**Crystals that contain barium: elastic constant C13 and band gap**

Computed with PBEsol (unnamed code): elastic constant C13 and band gap for 8 crystals that contain barium.

| crystal | C13 (GPa) | band gap (eV) |
|---|---|---|
| BaSnO2 (P4mm) | 46.7 | 0.94 |
| BaCd2P2 (P-3m1) | 33.2 | 0.77 |
| Ba8Bi4H2O (I4/mmm) | 16.7 | 0.47 |
| Ba2Mn2As2O (P6_3/mmc) | 29.9 | 0.00 |
| Ba3BPO3 (P6_3/mmc) | 25.7 | 1.29 |
| Ba2SrRuSe6 (R-3) | 25.7 | 0.00 |
| BaPbO2 (R-3m) | 38.6 | 0.00 |
| Ba3Hf2PbO9 (P4/mmm) | 78.2 | 1.04 |

The elastic constant C13 says little about the band gap here. The elastic constant C13 ranges from 16.7 GPa for Ba8Bi4H2O to 78.2 GPa for Ba3Hf2PbO9. Band gaps calculated with PBEsol are usually smaller than measured ones. Whether every crystal here can actually be made is not something these calculations tell you. Some are purely hypothetical.